Computed outward shift of the neighbours, defect formation energy and maximum shift of a host atom for a set of silicon vacancies

For 12 silicon vacancies, the outward shift of the neighbours, defect formation energy and maximum shift of a host atom were calculated with PBEsol in GPAW. The results follow.

<table>
<tr><th>crystal</th><th>crystal structure</th><th>defect</th><th>mean outward shift of neighbours (Å)</th><th>defect formation energy (eV)</th><th>max. shift of a host atom (Å)</th></tr>
<tr><td>SiGeO4</td><td>P2_1</td><td>Si vacancy, cell of 23 atoms</td><td>−0.27</td><td>15.091</td><td>0.6</td></tr>
<tr><td>TaSi3C4</td><td>P3m1</td><td>Si vacancy (site 2 of 3), cell of 31 atoms</td><td>0.17</td><td>5.324</td><td>0.2</td></tr>
<tr><td>Si9Ge</td><td>Cm</td><td>Si vacancy (site 5 of 9), cell of 29 atoms</td><td>−0.29</td><td>3.408</td><td>0.5</td></tr>
<tr><td>Si13Ge</td><td>Cm</td><td>Si vacancy (site 13 of 13), cell of 27 atoms</td><td>−0.23</td><td>3.295</td><td>0.4</td></tr>
<tr><td>VNiSi</td><td>half-Heusler</td><td>Si vacancy, cell of 23 atoms</td><td>0.05</td><td>3.075</td><td>0.1</td></tr>
<tr><td>Si13Ge3</td><td>Cm</td><td>Si vacancy (site 12 of 13), cell of 31 atoms</td><td>−0.21</td><td>2.953</td><td>0.4</td></tr>
<tr><td>Si3Ge</td><td>Cm</td><td>Si vacancy (site 6 of 9), cell of 23 atoms</td><td>0.18</td><td>2.872</td><td>0.8</td></tr>
<tr><td>SiGe3</td><td>C2/m</td><td>Si vacancy, +0.8% biaxial strain in the (100) plane, cell of 31 atoms</td><td>−0.31</td><td>2.565</td><td>0.4</td></tr>
<tr><td>SiGe5</td><td>I-4m2</td><td>Si vacancy, cell of 29 atoms</td><td>−0.38</td><td>2.518</td><td>0.4</td></tr>
<tr><td>Si7Ge</td><td>R3m</td><td>Si vacancy (site 3 of 7), cell of 31 atoms</td><td>−0.17</td><td>2.422</td><td>0.3</td></tr>
<tr><td>Si5Ge3</td><td>P3m1</td><td>Si vacancy (site 3 of 5), cell of 31 atoms</td><td>−0.12</td><td>2.407</td><td>0.3</td></tr>
<tr><td>Si5C</td><td>P3m1</td><td>Si vacancy (site 1 of 5), cell of 23 atoms</td><td>−0.38</td><td>1.888</td><td>0.4</td></tr>
</table>

The defect formation energy ranges from 1.888 eV for the Si vacancy in Si5C to 15.091 eV for the Si vacancy in SiGeO4. No clear relation between defect formation energy and outward shift of the neighbours is apparent in this table. Defect energies are given for neutral defects, with atoms exchanged with the pure elements.